The work function and density of states near the Fermi level given below were computed for 15 films that contain titanium at the PBE level, with VASP used for all runs.

| crystal | crystal structure | film | work function (eV) | DOS within 0.2 eV of the Fermi level (states/eV per atom) |
|---|---|---|---|---|
| Ti2Ni(111) | antifluorite | 10.1 Å | 2.9 | 1.83 |
| Ti3Nb(10-10) | – | 11 Å, Nb at the surface | 3.8 | 1.33 |
| Ti2N(110) | I4_1/amd | 5.9 Å | 3.3 | 1.03 |
| Ti3Al2Mo5(010) | – | 12 Å, Al at the surface | 4.5 | 0.96 |
| Ti3AgO2(10-10) | – | 10 Å, Ag at the surface | 3.6 | 0.77 |
| TiNbGe4(110) | F222 | 8.7 Å | 4.1 | 0.74 |
| HfTiSi2(110) | P2_1/m | 12.0 Å | 3.4 | 0.65 |
| Ti2C(001) | Fd-3m | 4.3 Å | 3.8 | 0.62 |
| TiO(10-10) | P-62m | 11.6 Å | 3.6 | 0.62 |
| Ti2W5Si5Ge3(100) | – | 8 Å, Ti at the surface | 4.2 | 0.58 |
| TiTaO4(110) | I4_1md | 4.8 Å | 4.2 | 0.46 |
| Ti4O5(100) | I4/m | 6.6 Å | 2.3 | 0.40 |
| Hf2TiN3(10-10) | P-3m1 | 5.5 Å | 3.9 | 0.39 |
| HfTi2N3(110) | I4/mmm | 6.5 Å | 2.6 | 0.37 |
| TiC(110) | rock salt | 19.9 Å | 3.9 | 0.26 |

No clear relation between density of states near the Fermi level and work function is seen in this table. In terms of work function, Ti3Al2Mo5(010) comes out on top with 4.5 eV, and Ti4O5(100) at the bottom with 2.3 eV.